The following table gives formation energy and volume per atom for 6 crystals of space group Pa-3. Each value is a calculated one. The method is LDA, and the program is SIESTA.

| crystal | formation energy (eV/atom) | volume per atom (Å³) |
|---|---|---|
| PtS2 | -0.3549 | 16.28 |
| TaS2 | -0.8784 | 17.70 |
| GeS2 | -0.1842 | 17.85 |
| IrSe2 | -0.2022 | 18.26 |
| TaTe2 | 0.1252 | 25.75 |
| AlSb | -0.0682 | 26.19 |

In most cases, a higher formation energy comes with a larger volume per atom. PtS2 and TaS2 break the pattern. The formation energy is -0.3549 eV/atom for PtS2 and -0.8784 eV/atom for TaS2. The volume per atom is 16.28 Å³ for PtS2 and 17.70 Å³ for TaS2, so that of PtS2 is smaller. The volume per atom is largest for AlSb, at 26.19 Å³. It is smallest for PtS2, at 16.28 Å³. Crystals that contain sulfur number 3. On average their volume per atom is 17.28 Å³, against 23.40 Å³ for the others.